# Calculated band gaps: crystals of space group P2/m that contain nitrogen

Calculated band gaps are given here for 8 crystals of space group P2/m that contain nitrogen. The method is PBE, and the program is FLEUR. These calculations start from structures relaxed with PBEsol. The mean atomic mass is taken from the formula, not from the calculations.

```
crystal    mean atomic mass (u)  band gap (eV)
HfTi2N3                      53          0.000
Hf3Mo3CN5                    75          0.000
Y6ScAlN8                     45          0.184
YScAl2N4                     30          0.646
Y6ScGaN8                     48          0.320
ScGaN2                       36          1.286
Y6ScInN8                     50          0.479
TiNb2MoN4                    48          0.000
```

The band gap and the mean atomic mass tend to move in opposite directions in this table. The tendency fails for Y6ScInN8 and Y6ScAlN8. The band gap is 0.479 eV for Y6ScInN8 and 0.184 eV for Y6ScAlN8. The mean atomic mass is 50 u for Y6ScInN8 and 45 u for Y6ScAlN8, so that of Y6ScInN8 is higher.